For 10 point defects in crystals that contain tellurium, we calculated the substitution energy and distance to the site's neighbours with MACE-MPA-0, using MACE, and the results are collected in the table below.

| crystal | crystal structure | defect | substitution energy (eV) | mean distance to neighbours (Å) |
|---|---|---|---|---|
| Hg2TeSe | P3m1 | Mn-doped, cell of 36 atoms | -0.20 | 2.69 |
| CdHg3Te2Se2 | Cmm2 | Sb-doped, cell of 32 atoms | 0.86 | 2.79 |
| PdSbTe | P2_13 | Co-doped, cell of 24 atoms | 0.62 | 2.60 |
| InTe | I4/mcm | Al-doped, cell of 32 atoms | -0.35 | 2.68 |
| GeSnTeSe | R3m | I-doped, cell of 28 atoms | -0.09 | 3.13 |
| Cd3TeSeS | P3m1 | As-doped, cell of 36 atoms | 1.14 | 2.66 |
| MgZnCd4Te6 | Cm | Sb-doped, cell of 36 atoms | 1.95 | 3.07 |
| Bi3SbTe6 | – | I-doped, sheet, cell of 20 atoms | -0.37 | 3.37 |
| MoTe2 | – | Bi-doped, sheet, cell of 36 atoms | 1.21 | 2.89 |
| Hf5Te4 | I4/m | I-doped, cell of 27 atoms | 1.11 | 3.03 |

The distance to the site's neighbours ranges from 2.60 Å for Co-doped PdSbTe up to 3.37 Å for I-doped Bi3SbTe6. Across these crystals, knowing the substitution energy says little about the distance to the site's neighbours.

Each defect is taken as neutral, and its energy refers to exchange of atoms with the pure elements.